Change in volume per atom and distance to the site's neighbours across a set of point defects in crystals that contain sulfur

Using MACE with MACE-MPA-0, I calculated the change in volume per atom and distance to the site's neighbours of 13 point defects in crystals that contain sulfur, as listed below.

\begin{tabular}{lrrrr}
\hline
crystal & crystal structure & defect & change in volume (\%) & mean distance to neighbours (Å) \\
\hline
Zr2CS & P6\_3/mmc & 12.5\% N & -0.45 & 2.3240 \\
ZnS & wurtzite & 5.56\% Fe & -0.27 & 2.3353 \\
Zn3CdSe2S2 & P3m1 & 16.7\% Al & 0.86 & 2.3942 \\
Cd3Se2S & R3 & P-doped, cell of 24 atoms & 0.08 & 2.5198 \\
TaAgS3 & Cmcm & Mo-doped, cell of 30 atoms & -0.45 & 2.5442 \\
CdCu2SiS4 & Pmn2\_1 & Ag-doped, cell of 32 atoms & -0.34 & 2.5667 \\
BaAg2S2 & C2/m & 8.33\% As, −3\% biaxial strain in the (10-10) plane & 0.31 & 2.6079 \\
Li3NbS4 & P-43m & Ag-doped, cell of 32 atoms & -0.08 & 2.6124 \\
LiGaS2 & I-42d & Br-doped, cell of 32 atoms & 0.64 & 2.6248 \\
Ag3AsS4 & Pmn2\_1 & Te-doped, cell of 32 atoms & 2.09 & 2.7158 \\
Pb5Se4S & Immm & 25\% P & -3.16 & 2.9626 \\
Sb4Te4SeS & P1 & Bi-doped, cell of 30 atoms & -0.72 & 3.0523 \\
BaSeS & Cc & Br-doped, cell of 24 atoms & 1.29 & 3.1731 \\
\hline
\end{tabular}

I could not see any clear link between the change in volume per atom and the distance to the site's neighbours in these results. Of all the crystals in the table, Te-doped Ag3AsS4 came out with the largest change in volume per atom, 2.09 %, while Pb5Se4S with 25% P came out with the smallest change in volume per atom, -3.16 %.